**The c-axis Drude plasma energy, maximum zone-centre phonon frequency without LO shift and minimum optical phonon frequency of crystals that contain tantalum**

Using VASP with r2SCAN, the c-axis Drude plasma energy, maximum zone-centre phonon frequency without LO shift and minimum optical phonon frequency were calculated for 7 crystals that contain tantalum, and the results are gathered in the table.

| crystal | c-axis Drude plasma energy (eV) | max. phonon at Γ, no LO shift (cm⁻¹) | min. optical phonon at Γ (cm⁻¹) |
|---|---|---|---|
| TaGe (P6_3/mmc) | 5.763 | 296.0 | 43.63 |
| TaPt2 (I4/mmm) | 4.362 | 179.0 | 108.08 |
| TaNbC2 (P-6m2) | 7.615 | 734.3 | 153.19 |
| TiTaC (P3m1) | 4.578 | 625.8 | 157.05 |
| TaNbC2 (P4/mmm) | 7.970 | 594.5 | 177.97 |
| TaAl (P4/mmm) | 6.657 | 311.4 | 225.50 |
| TaB2 (P6/mmm) | 9.601 | 811.6 | 407.21 |

Looking down the table, the crystals with a higher maximum zone-centre phonon frequency without LO shift mostly show a higher c-axis Drude plasma energy as well. Not every crystal follows this pattern. Compare TiTaC and TaAl, whose maximum zone-centre phonon frequency without LO shift values are 625.8 cm⁻¹ and 311.4 cm⁻¹, respectively. Although the maximum zone-centre phonon frequency without LO shift of TiTaC is higher, its c-axis Drude plasma energy (4.578 eV) is lower than that of TaAl (6.657 eV). At one end of the range sits TaB2, with a c-axis Drude plasma energy of 9.601 eV. At the other end is TaPt2, with 4.362 eV.